Band gap and density of crystals of space group Cmc2_1 that contain arsenic, calculated values

We report the band gap and density of 9 crystals of space group Cmc2_1 that contain arsenic. Each value was calculated with PBEsol, as implemented in the unnamed code.

```
crystal   band gap (eV)  density (g/cm³)
Al3As2P             1.7              3.3
Ba2CaAs2            0.8              4.5
Ga3AsP2             1.0              4.6
Ga3As2P             0.8              5.0
In3As2P             0.0              5.3
Ga3Sb2As            0.0              5.5
In3SbAs2            0.0              5.6
In3AsN2             0.0              6.6
NiAs                0.0              8.0
```

NiAs has the highest density in the table, and Al3As2P has the lowest density. A higher density is, in most cases, accompanied by a smaller band gap. Compared with Ba2CaAs2, Ga3AsP2 has a higher density (4.6 g/cm³ against 4.5 g/cm³) but a larger band gap (1.0 eV against 0.8 eV), contrary to the trend. Along the series Al3As2P 3.3 g/cm³, Ga3As2P 5.0 g/cm³, In3As2P 5.3 g/cm³, each step down the group raises the density. The mean density is 4.5 g/cm³ among the 4 crystals that contain phosphorus and 6.0 g/cm³ among the rest.